**Crystals that contain scandium: volume per atom, effective electron mass and formation energy**

Unnamed-code calculations with r2SCAN supplied the volume per atom, effective electron mass and formation energy of the 9 crystals that contain scandium tabulated below.

```
crystal	structure	volume per atom (Å³)	electron mass (mₑ)	formation energy (eV/atom)
Sc3AlIn2N6	P31m	13.903	0.25	-1.2465
Sc5GaN6	P-3m1	11.038	0.33	-1.8457
LuScSi2O7	C2	11.971	2.17	-3.4683
Y2ScAlN4	R3m	12.216	0.28	-1.7177
YScSiGeO7	P1	12.619	0.53	-3.1410
LuSc2AlO6	P-6m2	11.944	0.60	-3.5483
Li2ScAlO4	P-3m1	11.113	0.51	-2.8386
Sc2AlGa4InO12	P1	11.417	0.34	-2.5816
ScIn5N6	P31m	15.384	0.15	-0.3943
```

Between LuSc2AlO6, at -3.5483 eV/atom, and ScIn5N6, at -0.3943 eV/atom, lie all other formation energies of the table. A larger effective electron mass goes, on the whole, with a lower formation energy.

Compared with LuSc2AlO6, LuScSi2O7 has a larger effective electron mass, 2.17 mₑ against 0.60 mₑ. Even so, its formation energy of -3.4683 eV/atom is higher than that of LuSc2AlO6, -3.5483 eV/atom. Averaged over the 5 crystals that contain oxygen, the formation energy is -3.1156 eV/atom, against -1.3011 eV/atom for the rest.

Not all of these crystals need exist outside of calculations, since calculations of this kind do not show whether they can be made.